# Crystals of space group Cm compared by Poisson's ratio and longitudinal speed of sound

For 16 crystals of space group Cm, the Poisson's ratio and longitudinal speed of sound were calculated with UPET at the PET-OMat-S level and are given in the table.

| crystal | Poisson's ratio | longitudinal speed of sound (km/s) |
|---|---|---|
| Cu4AgPt | 0.384 | 4.139 |
| Ni3CuSn2Bi | 0.357 | 3.830 |
| MgMnO2 | 0.347 | 6.697 |
| Cd6Te4SeS | 0.336 | 3.249 |
| MgZnCd2Te4 | 0.326 | 3.310 |
| Si7C5 | 0.300 | 7.843 |
| CrPd3Pt | 0.285 | 4.154 |
| Ta2NbWMo2C3N3 | 0.284 | 6.750 |
| AlGaIn4N6 | 0.281 | 6.065 |
| AlIn5As3P3 | 0.274 | 4.494 |
| HfNbAs4 | 0.262 | 4.506 |
| AlGa3InSb4As | 0.255 | 3.967 |
| Zn3Ga3SbAs2S3 | 0.255 | 4.708 |
| Ga3In2As3P2 | 0.252 | 4.647 |
| Al2Ga3Sb4P | 0.246 | 4.427 |
| SiGe5Sn6 | 0.242 | 3.983 |

- The highest Poisson's ratio in the table is that of Cu4AgPt, 0.384, and the lowest is that of SiGe5Sn6, 0.242.
- The values show no clear connection between longitudinal speed of sound and Poisson's ratio.
- Although Cu4AgPt and CrPd3Pt are close in longitudinal speed of sound, at 4.139 km/s and 4.154 km/s, their Poisson's ratio values of 0.384 and 0.285 are clearly different.
- Averaged over the 5 crystals that contain gallium, the Poisson's ratio is 0.258, compared with 0.309 for the remaining crystals.

Calculations of this kind do not show whether all of these crystals can be made. Some of them exist only on paper.